# Calculated minimum direct gap and effective hole mass of crystals of space group I-4m2

Below are the minimum direct gap and effective hole mass of 7 crystals of space group I-4m2. They were calculated with PBEsol. The program was Quantum ESPRESSO 7.5. The structures used here were not relaxed with the same method. Their relaxation had been done with PBE. Mean atomic mass comes directly from the formula. The calculations do not produce it.

\begin{tabular}{lrrr}
\hline
crystal & minimum direct gap (eV) & mean atomic mass (u) & hole mass (mₑ) \\
\hline
Hf2SiSnO8 & 3.301 & 53 & 3.5 \\
HfTiSi2O8 & 2.636 & 34 & 2.2 \\
Zn4PbS5 & 1.639 & 63 & 0.4 \\
ZrHfSi2O8 & 4.990 & 38 & 2.4 \\
YTaO4 & 3.024 & 56 & 2.9 \\
Zn4CdS5 & 1.541 & 53 & 0.3 \\
HfSi2SnO8 & 2.554 & 40 & 2.3 \\
\hline
\end{tabular}

Where the effective hole mass is larger, the minimum direct gap is usually larger too. Hf2SiSnO8 and ZrHfSi2O8 form an exception. Hf2SiSnO8 has the larger effective hole mass of the two, with 3.5 mₑ against 2.4 mₑ. Its minimum direct gap, however, is smaller, with 3.301 eV against 4.990 eV. Of the crystals in the table, 4 contain silicon. For these, the minimum direct gap averages 3.370 eV. For the rest, it averages 2.068 eV.